I calculated the density and mean nearest-neighbour distance of 13 crystals that contain chromium with PBEsol, running VASP, and set out the values in the table below. Unlike the other columns, the mean atomic mass requires no calculation of the kind described here, since it is fixed by the formula.

| crystal | structure | density (g/cm³) | mean atomic mass (u) | mean nearest-neighbour distance (Å) |
|---|---|---|---|---|
| CrCoBr4 | Cmmm | 5.33 | 71.76 | 2.52 |
| Cr6Ge5P | R32 | 7.46 | 58.84 | 2.36 |
| CrW3O12 | Cm | 6.06 | 49.72 | 1.76 |
| Cr2S3O3 | Cmmm | 3.21 | 31.02 | 1.95 |
| BaYCrCuO5 | P4mm | 6.28 | 46.86 | 2.05 |
| VCr2O4 | spinel | 4.99 | 31.28 | 1.96 |
| YCr6Ge6 | P6/mmm | 7.68 | 64.36 | 2.54 |
| Cr5W3 | Cmm2 | 12.89 | 101.44 | 2.46 |
| CrSbO3 | P4mm | 6.37 | 44.35 | 1.97 |
| HfTiCrN3 | P3m1 | 9.16 | 53.40 | 2.11 |
| Zr2HfCrF12 | R-3m | 3.72 | 40.06 | 2.02 |
| Ti2CrWC4 | R-3m | 8.29 | 47.45 | 2.11 |
| CrNi | CsCl type | 8.05 | 55.34 | 2.46 |

No crystal in the table exceeds YCr6Ge6 in mean nearest-neighbour distance (2.54 Å), and none falls below CrW3O12 (1.76 Å). There is a tendency, though not a strict one, for the mean nearest-neighbour distance to increase with the mean atomic mass. A counterexample: CrW3O12 (mean atomic mass 49.72 u, mean nearest-neighbour distance 1.76 Å) and Zr2HfCrF12 (mean atomic mass 40.06 u, mean nearest-neighbour distance 2.02 Å). The mean atomic mass of CrW3O12 is higher, yet its mean nearest-neighbour distance is smaller.

Some of these crystals exist only on paper, and calculations of this kind cannot settle whether all of them can be made.